Density and mean nearest-neighbour distance in crystals of four elements

I calculated the density and mean nearest-neighbour distance of 11 crystals of four elements with LDA, using SIESTA, and the table lists the results. Unlike the other columns, the mean atomic mass comes from the formula and not from any calculation.

```json
[
  {"crystal": "Si3Ge2SnN8 (Pm)", "density (g/cm³)": 4.645, "mean nearest-neighbour distance (Å)": 1.78, "mean atomic mass (u)": 33},
  {"crystal": "AlGa3SbAs3 (P3m1)", "density (g/cm³)": 5.039, "mean nearest-neighbour distance (Å)": 2.47, "mean atomic mass (u)": 73},
  {"crystal": "In3B2As3P2 (R3m)", "density (g/cm³)": 5.202, "mean nearest-neighbour distance (Å)": 2.27, "mean atomic mass (u)": 65},
  {"crystal": "BePbSeS (P3m1)", "density (g/cm³)": 5.891, "mean nearest-neighbour distance (Å)": 2.30, "mean atomic mass (u)": 82},
  {"crystal": "AlNi2AgTe4 (I-42m)", "density (g/cm³)": 6.216, "mean nearest-neighbour distance (Å)": 2.50, "mean atomic mass (u)": 95},
  {"crystal": "Li2BiSbTe4 (Pmma)", "density (g/cm³)": 6.311, "mean nearest-neighbour distance (Å)": 3.00, "mean atomic mass (u)": 107},
  {"crystal": "Ge2Sn2Te3Se (Pm)", "density (g/cm³)": 6.395, "mean nearest-neighbour distance (Å)": 2.81, "mean atomic mass (u)": 106},
  {"crystal": "AlGa3Pb2O8 (P1)", "density (g/cm³)": 6.464, "mean nearest-neighbour distance (Å)": 1.88, "mean atomic mass (u)": 56},
  {"crystal": "Sr2AlBiO6 (Fm-3m)", "density (g/cm³)": 6.853, "mean nearest-neighbour distance (Å)": 2.08, "mean atomic mass (u)": 51},
  {"crystal": "CaTaNO2 (P4mm)", "density (g/cm³)": 7.026, "mean nearest-neighbour distance (Å)": 2.02, "mean atomic mass (u)": 53},
  {"crystal": "AlIrSb2O6 (Pmm2)", "density (g/cm³)": 8.072, "mean nearest-neighbour distance (Å)": 1.97, "mean atomic mass (u)": 56}
]
```

Where one crystal has a higher mean atomic mass than another, its mean nearest-neighbour distance is usually larger too. The tendency does not hold for AlGa3Pb2O8 and Sr2AlBiO6: with 56 u the mean atomic mass of AlGa3Pb2O8 is higher than the 51 u of Sr2AlBiO6, while the mean nearest-neighbour distance of AlGa3Pb2O8, 1.88 Å, is smaller than that of Sr2AlBiO6, 2.08 Å. No crystal here exceeds the mean nearest-neighbour distance of Li2BiSbTe4, which is 3.00 Å, and none falls below that of Si3Ge2SnN8, which is 1.78 Å.